Table 1 gives calculated values of formation energy and volume per atom for 11 crystals that contain silicon. The calculations used PBEsol and were run in GPAW 26.7.0. The mean atomic mass requires no calculation beyond the formula of each crystal.

```json
[
  {"crystal": "Ir2SiGe (Pmn2_1)", "mean atomic mass (u)": 121.3, "formation energy (eV/atom)": -0.51, "volume per atom (Å³)": 14.75},
  {"crystal": "SiSn (NiAs type)", "mean atomic mass (u)": 73.4, "formation energy (eV/atom)": 0.32, "volume per atom (Å³)": 21.82},
  {"crystal": "PdSi (Pnma)", "mean atomic mass (u)": 67.3, "formation energy (eV/atom)": -0.61, "volume per atom (Å³)": 14.60},
  {"crystal": "Y2AlSi2 (Immm)", "mean atomic mass (u)": 52.2, "formation energy (eV/atom)": -0.81, "volume per atom (Å³)": 19.83},
  {"crystal": "TiTaVSi6 (P2)", "mean atomic mass (u)": 49.8, "formation energy (eV/atom)": -0.60, "volume per atom (Å³)": 13.62},
  {"crystal": "PdPt3Si4 (Pm)", "mean atomic mass (u)": 100.5, "formation energy (eV/atom)": -0.70, "volume per atom (Å³)": 14.87},
  {"crystal": "ScNi2Si2 (I4/mmm)", "mean atomic mass (u)": 43.7, "formation energy (eV/atom)": -0.85, "volume per atom (Å³)": 13.59},
  {"crystal": "PdPtIr2Si4 (Pm)", "mean atomic mass (u)": 99.8, "formation energy (eV/atom)": -0.73, "volume per atom (Å³)": 14.46},
  {"crystal": "Sr2Si (Pnma)", "mean atomic mass (u)": 67.8, "formation energy (eV/atom)": -0.39, "volume per atom (Å³)": 32.18},
  {"crystal": "HfNb3Si4 (Pmmn)", "mean atomic mass (u)": 71.2, "formation energy (eV/atom)": -0.44, "volume per atom (Å³)": 15.93},
  {"crystal": "Zr3Si3N8 (P-6)", "mean atomic mass (u)": 33.6, "formation energy (eV/atom)": -1.16, "volume per atom (Å³)": 13.49}
]
```

Sr2Si shows the largest volume per atom in the table, with 32.18 Å³. Zr3Si3N8 lies at the other end, with 13.49 Å³. The data show a tendency for the formation energy and the volume per atom to move together. A crystal with a higher formation energy mostly has a larger volume per atom. TiTaVSi6 runs against this tendency when compared with Y2AlSi2. Its formation energy is higher, with -0.60 eV/atom as opposed to -0.81 eV/atom. Its volume per atom, however, is smaller, with 13.62 Å³ as opposed to 19.83 Å³.